Calculated minimum direct gap and effective electron mass of crystals that contain oxygen

We calculated the minimum direct gap and effective electron mass of 9 crystals that contain oxygen with PBE+D3. The calculations were run in GPAW 26.7.0. The results are in the table. The structures used here come from an earlier relaxation with PBE. The mean atomic mass follows from the formula alone. It is not a result of the calculations.

\begin{tabular}{lrrrr}
\hline
crystal & structure & minimum direct gap (eV) & mean atomic mass (u) & electron mass (mₑ) \\
\hline
ZnGa4CdO8 & C2/m & 0.733 & 42 & 0.18 \\
SnO2 & Pbcn & 0.779 & 50 & 0.14 \\
AlIn3O6 & Cm & 1.006 & 47 & 0.18 \\
GeO2 & Pbcn & 1.280 & 35 & 0.18 \\
Ge2SnO6 & C222 & 2.387 & 40 & 0.38 \\
AlGa2InO6 & R3 & 2.568 & 38 & 0.23 \\
BaSnP2O8 & C2/m & 3.802 & 37 & 0.69 \\
SiO2 & Pbcn & 5.051 & 20 & 0.38 \\
CsLuS2O8 & C2/m & 5.657 & 42 & 0.56 \\
\hline
\end{tabular}

In most cases, a larger minimum direct gap goes with a larger effective electron mass. There may be exceptions. SnO2 does not fit the trend when compared with ZnGa4CdO8. It has the larger minimum direct gap of the two (0.779 eV and 0.733 eV). However, its effective electron mass is smaller (0.14 mₑ and 0.18 mₑ). We can follow one element down its group: SiO2 5.051 eV, GeO2 1.280 eV, SnO2 0.779 eV. The minimum direct gap drops from each crystal to the next. The minimum direct gap is largest for CsLuS2O8, at 5.657 eV. It is smallest for ZnGa4CdO8, at 0.733 eV.